The density, minimum optical phonon frequency, elastic constant C44 and Debye temperature of crystals of three elements

The table below lists the density, minimum optical phonon frequency, elastic constant C44 and Debye temperature of 14 crystals of three elements, all calculated with MACE-MPA-0 in MACE.

```
crystal   structure  density (g/cm³)  min. optical phonon at Γ (cm⁻¹)  C44 (GPa)  elastic Debye temperature (K)
Mg2Sc6O       Fm-3m              2.9                            73.75      59.53                         394.87
CsAlSe2       Fd-3m              3.3                          -118.87      11.84                         107.49
MgSc2O4         R3m              3.4                            99.46      60.52                         569.71
Y2Te2S        P-6m2              4.4                            32.85       8.94                         193.49
Al4InSb5        R3m              4.4                            31.15      19.85                         239.49
Ti3Al2Mo      P-3m1              5.1                           131.26      58.85                         465.91
Y6MoO12         R-3              5.1                            98.12      67.14                         473.65
Sc2InN3       P-3m1              5.7                           100.39      89.22                         628.06
MnAl2Ag      P4/mmm              6.1                            73.69      48.42                         367.85
In2Ni3Au       I4mm             10.2                            47.83       9.75                         180.58
WSiGe          I4mm             10.9                           151.05     140.43                         500.80
Fe3Pd4Pt     P4/mmm             11.3                            81.43     101.80                         350.69
NiCu2Pt      I4/mmm             12.4                           130.48      89.85                         311.24
Ta2MnFe      P4/mmm             13.8                            97.44      94.15                         370.27
```

The Debye temperature ranges from 107.49 K for CsAlSe2 up to 628.06 K for Sc2InN3. In most cases a higher minimum optical phonon frequency goes with a higher Debye temperature. NiCu2Pt goes against this. Its minimum optical phonon frequency is higher than that of Mg2Sc6O (130.48 cm⁻¹ against 73.75 cm⁻¹), yet its Debye temperature is lower (311.24 K against 394.87 K). A further exception is found with Ti3Al2Mo and MgSc2O4. Here Ti3Al2Mo has the higher minimum optical phonon frequency (131.26 cm⁻¹ against 99.46 cm⁻¹), yet its Debye temperature is lower than that of MgSc2O4 (465.91 K against 569.71 K). Averaged over the 3 crystals that contain scandium, the Debye temperature is 530.88 K, compared with 323.77 K for the rest. Negative values in this table should be read as imaginary phonon frequencies. Where one appears, the structure is not stable in the form considered.